**A table of degree of spin polarisation near the Fermi level, mean nearest-neighbour distance, net spin moment per atom and density for crystals of two elements**

The following table gives calculated values for the degree of spin polarisation near the Fermi level, mean nearest-neighbour distance, net spin moment per atom and density of 7 crystals of two elements. The calculations were carried out in VASP with revTPSS.

| crystal | structure | degree of spin polarisation (%) | mean nearest-neighbour distance (Å) | net moment per atom (μB) | density (g/cm³) |
|---|---|---|---|---|---|
| Fe3Si | Cu3Au type | 61.03 | 2.4986 | 1.6 | 7.362 |
| MnNi3 | Cu3Au type | 4.61 | 2.4829 | 1.2 | 8.861 |
| TiMo | P4/mmm | 5.69 | 2.6372 | 0.1 | 7.476 |
| MnAg3 | Cu3Au type | 42.68 | 2.8542 | 1.1 | 9.558 |
| NdO | zinc blende | 93.62 | 2.3750 | 2.0 | 6.450 |
| Ni3Pt | Cu3Au type | 69.11 | 2.5452 | 0.6 | 13.216 |
| MnAu3 | Cu3Au type | 38.48 | 2.8637 | 1.1 | 16.146 |

Of the crystals in the table, MnAu3 has the highest density, 16.146 g/cm³, and NdO has the lowest, 6.450 g/cm³. When we compare mean nearest-neighbour distance and density, we find that the two tend to rise together: a larger mean nearest-neighbour distance mostly goes with a higher density.

Not every crystal fits this picture. For Fe3Si the mean nearest-neighbour distance is 2.4986 Å, which is larger than the 2.4829 Å of MnNi3, but for MnNi3 the density is 8.861 g/cm³, and that of Fe3Si, 7.362 g/cm³, is lower. A similar mean nearest-neighbour distance does not imply a similar density, as MnAg3 (2.8542 Å, 9.558 g/cm³) and MnAu3 (2.8637 Å, 16.146 g/cm³) show.